### Calculated distance to the site's neighbours and substitution energy of point defects in crystals that contain selenium

For 14 point defects in crystals that contain selenium, the distance to the site's neighbours and substitution energy below were computed with MACE-MPA-0 using MACE.

```
crystal	crystal structure	defect	mean distance to neighbours (Å)	substitution energy (eV)
InCuSe2	I-42d	Be-doped, cell of 32 atoms	2.297	-0.3
WMoSe4	–	P-doped, sheet, cell of 36 atoms	2.441	1.1
Cd3SeS2	P-3m1	N-doped, cell of 24 atoms	2.458	3.2
ZnSe	zinc blende	Ga-doped, cell of 32 atoms	2.483	0.7
VSe2	–	Ti-doped, sheet, cell of 36 atoms	2.529	-1.2
NbSeS	–	P-doped, sheet, cell of 36 atoms	2.555	1.5
TaMoSe4	–	As-doped, sheet, cell of 36 atoms	2.589	1.3
HfTiSe2S2	–	Cl-doped, sheet, cell of 36 atoms	2.670	-1.0
Rh3Pb2Se2	R-3m	Al-doped, cell of 28 atoms	2.740	-0.4
Zn3Cd8HgSe10S2	P1	Bi-doped, cell of 24 atoms	2.744	1.9
GeSnTeSe	R3m	Sb-doped, cell of 28 atoms	2.782	0.7
Ti5Se4	I4/m	Sn-doped, cell of 27 atoms	2.853	2.5
Sc4Se3S3	–	Pb-doped, sheet, cell of 20 atoms	2.922	3.5
GeSb2Te3Se	–	I-doped, sheet, cell of 28 atoms	3.038	-0.6
```

- These data show no clear trend of distance to the site's neighbours with substitution energy.
- The highest substitution energy belongs to Pb-doped Sc4Se3S3 (3.5 eV), the lowest to Ti-doped VSe2 (-1.2 eV).
- The 5 crystals that contain sulfur average 1.8 eV in substitution energy, the others 0.4 eV.

Defects are neutral, and the pure elements serve as the source and sink of atoms.